Table of distance to the site's neighbours and substitution energy for point defects in crystals that contain selenium

The distance to the site's neighbours and substitution energy in this table were calculated for 12 point defects in crystals that contain selenium with r2SCAN+rVV10. The calculations were run in the unnamed plane-wave code.

| crystal | crystal structure | defect | mean distance to neighbours (Å) | substitution energy (eV) |
|---|---|---|---|---|
| PdSe2 | Pa-3 | Bi-doped, cell of 24 atoms | 2.70 | -0.15 |
| Ga2In2Se3S | P3m1 | Pb-doped, +1% biaxial strain in the (0001) plane, cell of 32 atoms | 2.82 | 1.46 |
| InSe | R3m | Si-doped, cell of 28 atoms | 2.44 | 2.09 |
| ZnCd3SeS3 | Pmm2 | As-doped, cell of 32 atoms | 2.53 | 2.67 |
| MgPbTeSe | R3m | Ga-doped, cell of 28 atoms | 3.09 | 0.99 |
| TaW3Te4Se4 | P3m1 | Sb-doped, cell of 36 atoms | 2.76 | 1.26 |
| Hf2Te3Se | P3m1 | As-doped, cell of 24 atoms | 2.61 | 0.86 |
| Cu2ZnSnSe4 | I-42m | Li-doped, cell of 32 atoms | 2.45 | -0.04 |
| WSe2 | P6_3/mmc | Al-doped, cell of 24 atoms | 2.53 | 2.59 |
| Ge3Sb2Se6 | R3m | Cd-doped, cell of 33 atoms | 2.83 | -1.41 |
| WMo3Te7Se | P3m1 | P-doped, cell of 48 atoms | 2.39 | 0.34 |
| TaWSe2S2 | P3m1 | I-doped, cell of 24 atoms | 2.76 | 1.30 |

No clear connection between the substitution energy and the distance to the site's neighbours can be seen among these crystals. The substitution energy ranges from -1.41 eV for Cd-doped Ge3Sb2Se6 to 2.67 eV for As-doped ZnCd3SeS3.

Defect energies are for neutral defects, with atoms exchanged with the pure elements.